For each of 19 crystals of space group Pmc2_1, the file records the shear modulus and minimum optical phonon frequency as calculated with MACE-MPA-0 using MACE 0.3.16.

| crystal | shear modulus (GPa) | min. optical phonon at Γ (cm⁻¹) |
|---|---|---|
| NiIrSiGe | 69 | 89 |
| ScTaGa2Ag2 | 39 | 63 |
| GaAlSb2 | 26 | 45 |
| InBPN | 26 | 60 |
| LuNbO4 | 64 | 78 |
| Li2TaNbS6 | 16 | 36 |
| TaNbAg2S6 | 12 | 17 |
| Mg2AgBiO4 | 22 | 19 |
| ZrTaSi2 | 101 | 86 |
| Pd2SiGe | 50 | 79 |
| InAgSnO4 | 19 | 50 |
| TiIrSi2 | 39 | 47 |
| SrSc2NbO6 | 59 | 104 |
| AlCdNO | 48 | 60 |
| ZrIr2MoSi2 | 105 | 89 |
| PdPtSi2 | 63 | 46 |
| ZrHfSi2 | 104 | 93 |
| CoIrSi2 | 86 | 93 |
| Ta2NbC3 | 84 | 77 |

On the whole, minimum optical phonon frequency and shear modulus rise together: where the minimum optical phonon frequency is higher, the shear modulus tends to be higher as well. The trend does not hold for SrSc2NbO6 and ZrTaSi2. Although SrSc2NbO6 has the higher minimum optical phonon frequency of the two (104 cm⁻¹ versus 86 cm⁻¹), its shear modulus of 59 GPa is lower than that of ZrTaSi2 (101 GPa).